## Sheets that contain selenium and their energy above the bulk and layer spacing

We calculated the energy above the bulk and layer spacing of 10 sheets that contain selenium with PET-MAD-S 1.6+D3(BJ), using UPET, and the results are listed below.

| crystal | form | energy above the bulk (J/m²) | layer spacing (Å) |
|---|---|---|---|
| ReSeS | 2 layers | 0.42 | 6.36 |
| AlSe | 2 layers | 0.26 | 8.17 |
| In2TeSe | 3 layers | 0.28 | 8.61 |
| ZrSeS | 2 layers | 0.36 | 5.95 |
| HfSe2 | 3 layers | 0.34 | 6.22 |
| Hf2Se3S3 | 3 layers | 0.32 | 9.10 |
| MoSe2 | 4 layers | 0.45 | 6.57 |
| MoTeSe | 3 layers | 0.46 | 6.80 |
| ScInSe3 | 3 layers | 0.43 | 9.70 |
| SnSe2 | 4 layers | 0.31 | 6.18 |

The largest layer spacing in the table belongs to ScInSe3 (9.70 Å). The smallest layer spacing belongs to ZrSeS (5.95 Å). In this table there is no clear relation between layer spacing and energy above the bulk.